**Outward shift of the neighbours, defect formation energy and maximum shift of a host atom of point defects in crystals that contain bismuth**

Here we look at 9 point defects in crystals that contain bismuth. For each one, the outward shift of the neighbours, defect formation energy and maximum shift of a host atom were computed with r2SCAN+D3(BJ), using VASP, and the results are collected in the table.

| crystal | crystal structure | defect | mean outward shift of neighbours (Å) | defect formation energy (eV) | max. shift of a host atom (Å) |
|---|---|---|---|---|---|
| BiI | C2/m | I vacancy (site 2 of 2), cell of 23 atoms | -0.28 | 1.248 | 0.4 |
| Bi2Sb2Te5Se | R3m | Se-on-Bi antisite (site 2 of 2), cell of 30 atoms | -0.09 | 1.682 | 0.3 |
| BiSbTeSe2 | R3m | Sb-on-Te antisite, cell of 35 atoms | -0.07 | 1.170 | 0.1 |
| BiBrO | P4/nmm | Br vacancy, cell of 23 atoms | -0.01 | 3.506 | 0.1 |
| BiSb5Te9 | Cm | Bi-on-Sb antisite (site 4 of 5), cell of 30 atoms | 0.05 | -0.331 | 0.1 |
| BiSb3Te3Se3 | R3m | Bi-on-Se antisite (next to 3 Bi and 3 Sb), cell of 30 atoms | 0.06 | 1.886 | 0.1 |
| PdBi2 | I4/mmm | Bi vacancy, cell of 26 atoms | 0.09 | 0.205 | 0.2 |
| BiSe | P-3m1 | Bi vacancy (site 3 of 3), cell of 35 atoms | 0.13 | 1.762 | 0.2 |
| BiSBr | Pnma | Br-on-S antisite, cell of 24 atoms | 0.21 | 0.736 | 0.4 |

Start by finding the ends of the range. The Br-on-S antisite in BiSBr has the largest outward shift of the neighbours in the table, 0.21 Å, and the I vacancy in BiI has the smallest outward shift of the neighbours, -0.28 Å. It is worth checking whether defect formation energy and outward shift of the neighbours are related. In this table they show no clear connection. We treat the defects as neutral, and their energies are given for atoms exchanged with the pure elements.